For 7 crystals that contain vanadium, the table gives net spin moments per atom as calculated with PBE in CP2K. All structures come from an earlier relaxation with PBE+D3(BJ), a different method. The mean atomic mass is not a result of the calculations but follows directly from the formula.

| crystal | net moment per atom (μB) | mean atomic mass (u) |
|---|---|---|
| HfVS4 (P2/c) | 0.169 | 59.6 |
| Hf2VS6 (P-3m1) | 0.113 | 66.7 |
| Ta3VTe8 (P3m1) | 0.068 | 134.5 |
| VW3Te4S4 (P3m1) | 0.063 | 103.4 |
| Nb3VSe8 (P3m1) | 0.081 | 80.1 |
| VWSeS3 (P3m1) | 0.142 | 68.3 |
| NbVS4 (P-6m2) | 0.000 | 45.3 |

With 0.169 μB, HfVS4 has the largest net spin moment per atom in the table, while NbVS4 has the smallest, 0.000 μB. Comparing the mean atomic mass with the net spin moment per atom row by row gives no clear pattern.